The table below lists the minimum optical phonon frequency and formation energy of 8 crystals that contain zirconium. All values were calculated with PET-OMAD-S in UPET.

| crystal | min. optical phonon at Γ (cm⁻¹) | formation energy (eV/atom) |
|---|---|---|
| Zr3Nb3C4 (P3m1) | -42.32 | -0.588 |
| Zr2Al3Sn3 (P-4m2) | -38.01 | -0.270 |
| BaZrSi2Ge2 (Imm2) | -30.76 | -0.393 |
| ZrTi3Si4 (Pmm2) | 64.25 | -0.602 |
| ZrHf3P3C (Amm2) | 82.04 | -1.223 |
| ZrHfV2W2 (Pmma) | 90.68 | -0.089 |
| ZrHfW2Mo2 (Imm2) | 126.36 | -0.145 |
| ZrTiC2 (R-3m) | 217.52 | -0.875 |

For this set of crystals, knowing the formation energy says little about the minimum optical phonon frequency. Of all crystals in the table, ZrHfV2W2 has the highest formation energy, at -0.089 eV/atom, and ZrHf3P3C the lowest, at -1.223 eV/atom. Some entries in the phonon table may be negative. These denote imaginary frequencies, and their presence shows that the structure, as set up here, is not stable.